Results for crystals that contain silver: net spin moment per atom, density of states near the Fermi level, formation energy and degree of spin polarisation near the Fermi level

The table lists the net spin moment per atom, density of states near the Fermi level, formation energy and degree of spin polarisation near the Fermi level of 10 crystals that contain silver, as calculated with PBEsol in VASP 6.6.1.

```
crystal,net moment per atom (μB),DOS within 0.2 eV of the Fermi level (states/eV per atom),formation energy (eV/atom),degree of spin polarisation (%)
MnAgPtPb (F-43m),1.07,0.425,0.120,22.8
In2Co3Ag3Bi2 (Pmm2),0.25,0.535,0.245,36.8
NiAgO2 (P6_3/mmc),0.20,0.577,-0.655,60.9
CoCuAg2Sn2 (Immm),0.13,0.640,0.089,27.2
VAg8 (I4/mmm),0.37,0.688,0.161,47.4
Co2Cu3AgSb2 (R3m),0.04,0.738,0.201,9.1
Fe3Ag (Cu3Au type),1.88,0.988,0.354,65.5
Co3Ag (Pmmn),1.27,1.112,0.323,73.5
Co3Ag3Sn2 (P4mm),0.46,1.168,0.110,63.2
ErAg4Re (F-43m),0.53,1.433,0.427,71.0
```

Of all crystals listed, ErAg4Re has the highest density of states near the Fermi level (1.433 states/eV per atom), while MnAgPtPb has the lowest (0.425 states/eV per atom). Crystals with a higher degree of spin polarisation near the Fermi level tend to have a higher density of states near the Fermi level as well. One exception concerns In2Co3Ag3Bi2 and Co2Cu3AgSb2. The degree of spin polarisation near the Fermi level is higher for In2Co3Ag3Bi2 (36.8 %) than for Co2Cu3AgSb2 (9.1 %), while the density of states near the Fermi level of In2Co3Ag3Bi2, at 0.535 states/eV per atom, is lower than that of Co2Cu3AgSb2, at 0.738 states/eV per atom.